The surface energy and electron affinity of films that contain strontium

We calculated the surface energy and electron affinity of 9 films that contain strontium with PBEsol in the unnamed plane-wave code. The table reports the results.

<table>
<tr><th>crystal</th><th>crystal structure</th><th>film</th><th>surface energy (J/m²)</th><th>electron affinity (eV)</th></tr>
<tr><td>SrS3(010)</td><td>Aea2</td><td>8.1 Å</td><td>0.29</td><td>3.612</td></tr>
<tr><td>Sr2ZnBiP(010)</td><td>P2_1/m</td><td>8.9 Å</td><td>0.78</td><td>3.208</td></tr>
<tr><td>Sr2HfSiO6(110)</td><td>Fm-3m</td><td>5.5 Å</td><td>2.27</td><td>3.205</td></tr>
<tr><td>Sr3Al2O6(101)</td><td>I4/mmm</td><td>3.7 Å</td><td>0.97</td><td>2.218</td></tr>
<tr><td>Sr2N(11-20)</td><td>R-3m</td><td>7.6 Å</td><td>0.58</td><td>2.062</td></tr>
<tr><td>Sr2Ca2Bi2O(100)</td><td>Imm2</td><td>4.8 Å</td><td>0.60</td><td>2.035</td></tr>
<tr><td>Sr3SiO(100)</td><td>Pnma</td><td>10.6 Å</td><td>0.63</td><td>1.730</td></tr>
<tr><td>SrO2(100)</td><td>Cmcm</td><td>12.9 Å</td><td>0.41</td><td>1.571</td></tr>
<tr><td>Sr2TiO4(100)</td><td>I4/mmm</td><td>3.9 Å</td><td>0.86</td><td>1.229</td></tr>
</table>

The surface energy is highest for Sr2HfSiO6(110) (2.27 J/m²). It is lowest for SrS3(010) (0.29 J/m²). The surface energy and the electron affinity show no clear relation in this table.